Table of density of states near the Fermi level and work function for films that contain nickel

The following table contains the density of states near the Fermi level and work function of 18 films that contain nickel. None of the values are measured. They were obtained from calculations with WC in SIESTA 5.4.2. Before these calculations, the structures had been relaxed with PBE.

```
crystal	crystal structure	film	DOS within 0.2 eV of the Fermi level (states/eV per atom)	work function (eV)
Ni2SiGe(010)	P2_1/m	5.1 Å	0.54	4.4
MnNi2Sn(110)	Heusler	8.6 Å	0.64	4.3
Al5Ni3Cu2(110)	P4/mmm	6.2 Å	0.47	4.6
CoNi2Si6(11-20)	P-3m1	7.6 Å	0.29	4.8
CoNi3Pd2(010)	Amm2	5.6 Å	1.50	4.6
Fe2NiPt(110)	Pmmm	6.4 Å	0.90	4.9
Fe3Ni2(001)	C2/m	16.5 Å	0.91	4.4
MnAlNiPd(110)	P4mm	8.3 Å	0.45	4.5
BaNi2P2(101)	I4/mmm	11.3 Å	0.68	3.9
TiNi4W(100)	C2/m	11.7 Å	0.94	4.3
YAlNi(10-10)	P-62m	12.1 Å	0.86	2.5
MnNiTe2(10-10)	P-3m1	14.1 Å	0.54	4.7
Ni3Te2(001)	P2_1/m	15.2 Å	0.89	4.5
CoNiSiGe(100)	P2_1	9.1 Å	0.53	4.5
NiPd5(10-10)	P-3m1	9.6 Å	1.80	5.0
Ni3Pd(111)	Cu3Au type	6.3 Å	1.99	5.1
FeNiB2(010)	Amm2	8.7 Å	0.52	4.6
NiPtSiGe(100)	Pmn2_1	3.6 Å	0.64	4.8
```

No clear connection between the density of states near the Fermi level and the work function can be seen among these crystals.